Molybdenum vacancies: outward shift of the neighbours and defect formation energy

The table below lists the outward shift of the neighbours and defect formation energy of 11 molybdenum vacancies, calculated with rev-vdW-DF2 in VASP 6.6.1.

```
crystal	crystal structure	defect	mean outward shift of neighbours (Å)	defect formation energy (eV)
MoSe2	P6_3/mmc	Mo vacancy, +3.6% biaxial strain in the (0001) plane, cell of 23 atoms	0.00	5.0
Mo2TeSe3	P3m1	Mo vacancy (next to 3 Se and 3 Te), cell of 23 atoms	-0.06	3.6
Mo4Te7Se	Pm	Mo vacancy (site 1 of 4), cell of 23 atoms	-0.05	2.9
Mo3SnS8	P-6m2	Mo vacancy (site 1 of 2), cell of 35 atoms	0.04	5.8
W2Mo2Se7S	Pm	Mo vacancy (next to 6 Se), cell of 23 atoms	-0.01	4.8
Mo4Te3Se2S3	Cm	Mo vacancy (next to 1 S, 2 Se and 3 Te), cell of 23 atoms	-0.03	3.5
WMoTe3Se	P3m1	Mo vacancy, cell of 23 atoms	-0.03	3.7
MoTeSe	P6_3mc	Mo vacancy, cell of 23 atoms	-0.07	3.7
ZrMoTe2Se2	Pm	Mo vacancy, cell of 23 atoms	-0.02	3.2
Mo4Se7S	P3m1	Mo vacancy (site 4 of 4), cell of 35 atoms	0.04	5.5
WMoSe4	P-3m1	Mo vacancy, cell of 35 atoms	-0.01	5.2
```

The data suggest that defect formation energy and outward shift of the neighbours are linked, in the sense that a larger outward shift of the neighbours is mostly found together with a higher defect formation energy. Against this tendency, the Mo vacancy in MoTeSe has a higher defect formation energy than the Mo vacancy in ZrMoTe2Se2 (3.7 eV and 3.2 eV) but a smaller outward shift of the neighbours (-0.07 Å and -0.02 Å). Taken as a group, the 6 crystals that contain tellurium have a mean outward shift of the neighbours of -0.04 Å, against 0.01 Å for the rest of the table. The defects are neutral, and their energies are for atoms exchanged with the pure elements.